Point defects in crystals that contain carbon: maximum gap near the Fermi level, substitution energy and distance to the site's neighbours

All values in the table below are results of calculations with LDA in CP2K. They give the maximum gap near the Fermi level, substitution energy and distance to the site's neighbours of 6 point defects in crystals that contain carbon.

| crystal | crystal structure | defect | max. gap near the Fermi level (eV) | substitution energy (eV) | mean distance to neighbours (Å) |
|---|---|---|---|---|---|
| Si7Ge6C | R3 | B-doped, cell of 28 atoms | 0.47 | 0.8 | 2.07 |
| SiPbC2 | P3m1 | Al-doped, cell of 48 atoms | 0.77 | 0.4 | 2.06 |
| Si4SnC5 | P3m1 | Ge-doped, cell of 40 atoms | 1.21 | -1.9 | 1.92 |
| GeSiC2 | P-4m2 | Bi-doped, cell of 32 atoms | 1.44 | 4.9 | 2.15 |
| SnC7 | P-43m | Al-doped, cell of 32 atoms | 1.76 | -3.7 | 1.81 |
| SiC | P6_3mc | N-doped, cell of 32 atoms | 1.80 | -0.7 | 1.90 |

Of all crystals listed, Bi-doped GeSiC2 has the highest substitution energy (4.9 eV) and Al-doped SnC7 the lowest (-3.7 eV). The distance to the site's neighbours and the substitution energy tend to rise together across the table. A counterexample is provided by Ge-doped Si4SnC5 and N-doped SiC. The distance to the site's neighbours is 1.92 Å for Ge-doped Si4SnC5 and 1.90 Å for N-doped SiC, so that of Ge-doped Si4SnC5 is larger. The substitution energy is -1.9 eV for Ge-doped Si4SnC5 and -0.7 eV for N-doped SiC, so that of Ge-doped Si4SnC5 is lower.